Crystals of space group P2_1/c and their calculated band gaps

The following table holds calculated values. It gives the band gaps for 9 crystals of space group P2_1/c. The calculations used HSE03 in VASP 6.6.1. All structures had already been relaxed with PBEsol. This is a different method from the one used for the values. Mean atomic mass comes directly from the formula. The calculations do not produce it.

```json
[
  {"crystal": "IrRuSe4", "band gap (eV)": 0.00, "mean atomic mass (u)": 101.53},
  {"crystal": "PdPtTe4", "band gap (eV)": 0.00, "mean atomic mass (u)": 135.32},
  {"crystal": "AgSb2", "band gap (eV)": 0.67, "mean atomic mass (u)": 117.13},
  {"crystal": "PdPtSe4", "band gap (eV)": 0.80, "mean atomic mass (u)": 102.90},
  {"crystal": "AgP2", "band gap (eV)": 1.12, "mean atomic mass (u)": 56.61},
  {"crystal": "RuOsP4", "band gap (eV)": 1.21, "mean atomic mass (u)": 69.20},
  {"crystal": "BaGa2As2", "band gap (eV)": 1.63, "mean atomic mass (u)": 85.32},
  {"crystal": "GeSnO4", "band gap (eV)": 2.63, "mean atomic mass (u)": 42.56},
  {"crystal": "HfO2", "band gap (eV)": 5.29, "mean atomic mass (u)": 70.16}
]
```

In most cases, the crystal with the higher mean atomic mass has the smaller band gap. BaGa2As2 and AgP2 go against this tendency. The mean atomic mass of BaGa2As2 is higher, at 85.32 u against 56.61 u. Yet its band gap is larger, at 1.63 eV against 1.12 eV.